The table lists transverse speed of sound, density, bulk modulus and shear modulus for 8 crystals that contain hydrogen, calculated with SevenNet-l3i5 in SevenNet.

```
crystal	transverse speed of sound (km/s)	density (g/cm³)	bulk modulus (GPa)	shear modulus (GPa)
AgHF2 (R-3m)	1.066	4.090	42.1	4.65
BaCaH4 (Pmn2_1)	2.028	3.322	30.5	13.66
ZnGeH6 (R-3)	2.178	2.901	25.1	13.77
BaHF (half-Heusler)	2.254	4.308	38.2	21.89
MgTeH2O5 (C2/c)	2.502	3.478	38.5	21.76
La2HSe2F (P-6m2)	2.526	6.110	73.9	38.99
La2HS2F (P-6m2)	2.634	5.254	78.5	36.45
RbKIn2B2P4H2O18 (P1)	2.884	3.412	52.7	28.37
```

In most cases, the higher the density, the higher the bulk modulus. Compare BaHF and RbKIn2B2P4H2O18: density 4.308 g/cm³ against 3.412 g/cm³, bulk modulus 38.2 GPa against 52.7 GPa. Here the higher density comes with a bulk modulus that is lower.